Effective hole mass and formation energy for a set of crystals that contain lutetium

This table collects calculated effective hole mass and formation energy for 9 crystals that contain lutetium. The calculations were carried out in VASP 6.6.1 with PBEsol.

| crystal | structure | hole mass (mₑ) | formation energy (eV/atom) |
|---|---|---|---|
| LuYAl2O6 | I-42m | 1.00 | -3.42 |
| LuNbSi2O8 | I-4m2 | 2.33 | -3.06 |
| CsLuTi2O6 | Amm2 | 1.52 | -2.96 |
| LuGaO3 | cubic perovskite | 0.77 | -2.43 |
| LuGa4In3O12 | R3 | 2.89 | -1.97 |
| Cs3LaLu2S6 | C2/m | 0.58 | -1.88 |
| CsLuS2 | R-3m | 0.48 | -1.84 |
| LuCuNCl | P3m1 | 1.99 | -1.12 |
| NaLuC4 | Cm | 3.44 | 0.32 |

The formation energy is highest for NaLuC4, at 0.32 eV/atom, and lowest for LuYAl2O6, at -3.42 eV/atom. I could not find a clear connection between the effective hole mass and the formation energy in these results. The 5 crystals that contain oxygen have a mean formation energy of -2.77 eV/atom, whereas the others have a mean of -1.13 eV/atom.